Table of substitution energy and distance to the site's neighbours for aluminium-doped crystals

The following table gives substitution energy and distance to the site's neighbours for 9 aluminium-doped crystals. The values were obtained with PBEsol, as implemented in Quantum ESPRESSO.

```
crystal   crystal structure                                                                defect  substitution energy (eV)  mean distance to neighbours (Å)
ZnCdO2                 P3m1  Al-doped, −2.4% biaxial strain in the (0001) plane, cell of 36 atoms                     -3.71                            1.808
Si5GeN8                  Pm                                            Al-doped, cell of 28 atoms                      1.68                            1.823
Si3N4                 I-43d                                            Al-doped, cell of 28 atoms                      1.17                            1.860
Si3SnO8                Pmmm                                            Al-doped, cell of 36 atoms                      1.06                            1.890
ZnSiO3                  R32                                            Al-doped, cell of 40 atoms                      0.65                            1.919
YSc2N3                 Immm                                            Al-doped, cell of 30 atoms                      2.59                            2.234
TiSnS4                  I-4                                            Al-doped, cell of 30 atoms                      1.69                            2.256
Cr2CuSe4             spinel                                            Al-doped, cell of 28 atoms                     -1.01                            2.397
Nb3Ge                 Pm-3n                                            Al-doped, cell of 32 atoms                      0.61                            2.875
```

The highest substitution energy belongs to Al-doped YSc2N3 (2.59 eV). The lowest belongs to Al-doped ZnCdO2 (-3.71 eV). A plot of the substitution energy against the distance to the site's neighbours would show no clear trend for this set. Averaged over the 3 crystals that contain nitrogen, the substitution energy is 1.81 eV, compared with -0.12 eV for the rest. A similar distance to the site's neighbours does not imply a similar substitution energy: Al-doped ZnCdO2 and Al-doped Si5GeN8 have 1.808 Å and 1.823 Å in the first, but -3.71 eV and 1.68 eV in the second.